For 14 crystals of space group Imm2 we calculated the formation energy, maximum atomic spin moment and band gap on the k-point mesh with PBE+U in VASP 6.6.1, and the results are in the table below. Gaps under 0.1 eV are given as zero.

<table>
<tr><th>crystal</th><th>formation energy (eV/atom)</th><th>max. spin moment of an atom (μB)</th><th>gap on the k-point mesh (eV)</th></tr>
<tr><td>GdFe11W</td><td>-0.01</td><td>7.05</td><td>0.00</td></tr>
<tr><td>VNi4GeO8</td><td>-1.71</td><td>1.78</td><td>1.43</td></tr>
<tr><td>LiMn3Ni2O8</td><td>-1.75</td><td>4.43</td><td>0.00</td></tr>
<tr><td>EuGe6C8</td><td>0.67</td><td>6.68</td><td>0.00</td></tr>
<tr><td>EuSi4Ge2C8</td><td>0.35</td><td>6.69</td><td>0.00</td></tr>
<tr><td>Na2Fe2F7</td><td>-2.80</td><td>4.42</td><td>1.61</td></tr>
<tr><td>Rb2Fe2As2O7</td><td>-1.82</td><td>4.18</td><td>2.75</td></tr>
<tr><td>Rb2Mn2Sb2O7</td><td>-1.79</td><td>3.94</td><td>0.11</td></tr>
<tr><td>Hf2V2Pb4O13</td><td>-2.51</td><td>0.00</td><td>1.79</td></tr>
<tr><td>TaMn2RuO8</td><td>-2.19</td><td>3.85</td><td>0.37</td></tr>
<tr><td>CsCrAlO4</td><td>-2.52</td><td>1.90</td><td>2.31</td></tr>
<tr><td>SrCaV4O8</td><td>-2.60</td><td>1.90</td><td>1.17</td></tr>
<tr><td>GdTiFe11</td><td>-0.07</td><td>7.08</td><td>0.00</td></tr>
<tr><td>Cs2Fe2As2O7</td><td>-1.83</td><td>4.18</td><td>2.79</td></tr>
</table>

EuGe6C8 comes out with the highest formation energy, at 0.67 eV/atom, while Na2Fe2F7 has the lowest formation energy, at -2.80 eV/atom. On the whole, the band gap on the k-point mesh and the formation energy move in opposite directions: a larger band gap on the k-point mesh tends to come with a lower formation energy. Rb2Fe2As2O7 and SrCaV4O8 do not follow this. The band gap on the k-point mesh of Rb2Fe2As2O7 is larger (2.75 eV versus 1.17 eV), but its formation energy of -1.82 eV/atom is higher than the -2.60 eV/atom of SrCaV4O8. Cs2Fe2As2O7 and Na2Fe2F7 also go against the trend: the band gap on the k-point mesh of Cs2Fe2As2O7 is larger (2.79 eV against 1.61 eV), yet its formation energy is higher (-1.83 eV/atom against -2.80 eV/atom). Crystals that contain oxygen (9 of them) have a mean formation energy of -2.08 eV/atom, compared with -0.37 eV/atom for the others.